**Density, minimum direct gap, volume per atom and effective hole mass of crystals that contain strontium**

Below are density, minimum direct gap, volume per atom and effective hole mass of 12 crystals that contain strontium. They come from r2SCAN calculations run in VASP.

```
crystal,structure,density (g/cm³),minimum direct gap (eV),volume per atom (Å³),hole mass (mₑ)
BaSrCl2F2,Imma,4.26,6.197,21.675,1.684
SrHfSi3O9,P-6c2,4.32,5.587,13.584,2.831
SrGeH2O4,I-42d,4.15,4.992,11.327,2.966
SrHfO3,P6_3/mmc,7.25,4.277,14.389,1.610
Sr2Zr3SnO9,P4/mmm,5.51,3.281,14.296,1.645
Sr2NbBiO6,I4/m,6.42,2.463,14.817,0.428
SrMg2N2,P-3m1,3.81,2.421,14.331,0.549
SrCa2N2,P-3m1,3.50,2.212,18.582,1.467
SrTiAl2O6,R32,4.71,2.207,10.070,1.338
Na2SrPbS4,I-42m,3.74,2.060,26.009,1.324
Sr2Sn,Pnma,4.24,0.514,38.331,0.338
Sr4MgZnN4,Cmmm,4.20,0.495,19.618,0.770
```

The effective hole mass and the minimum direct gap tend to rise together. One exception involves SrTiAl2O6 and Sr2NbBiO6. Of the two, SrTiAl2O6 has the larger effective hole mass, 1.338 mₑ to 0.428 mₑ. Its minimum direct gap, at 2.207 eV, is smaller than the 2.463 eV of Sr2NbBiO6.